The following table gives 11 crystals of three elements together with their density and volume per atom, as obtained from PBE calculations run in the unnamed plane-wave code. The column with the mean atomic mass follows from the formula alone, not from the calculations.

\begin{tabular}{lrrrr}
\hline
crystal & structure & mean atomic mass (u) & density (g/cm³) & volume per atom (Å³) \\
\hline
Be3H4Br2 & P-3m1 & 21.2 & 3.3 & 10.5 \\
KMg2Ti & P6\_3/mmc & 33.9 & 2.2 & 25.9 \\
Al3Ga3N2 & P4/mmm & 39.8 & 3.4 & 19.5 \\
ZnGeP2 & chalcopyrite & 50.0 & 4.0 & 20.5 \\
KAlAs3 & cubic perovskite & 58.2 & 3.8 & 25.3 \\
IrSi2Ge2 & P-6m2 & 78.7 & 7.3 & 18.0 \\
Al3GaSb4 & I-42m & 79.7 & 4.4 & 30.1 \\
Ge2Sb2S & P4/mmm & 84.2 & 4.4 & 32.0 \\
TiTe3Se & P4mm & 101.9 & 3.9 & 44.0 \\
NaTlTe2 & P-4m2 & 120.6 & 4.9 & 41.3 \\
CdHg3Se4 & I-42m & 128.8 & 7.0 & 30.4 \\
\hline
\end{tabular}

The mean atomic mass follows the density fairly well here. In most pairs of crystals, the one with the higher density also has the higher mean atomic mass. One exception is worth pointing out: IrSi2Ge2 has a higher density than TiTe3Se (7.3 g/cm³ against 3.9 g/cm³), but its mean atomic mass is lower, 78.7 u compared with 101.9 u. TiTe3Se has the heavier atoms, yet it is less dense than IrSi2Ge2. The reason lies in the volume: an atom in TiTe3Se takes up 44.0 Å³, one in IrSi2Ge2 only 18.0 Å³. Since density is mean atomic mass over volume per atom, this difference in volume decides the comparison.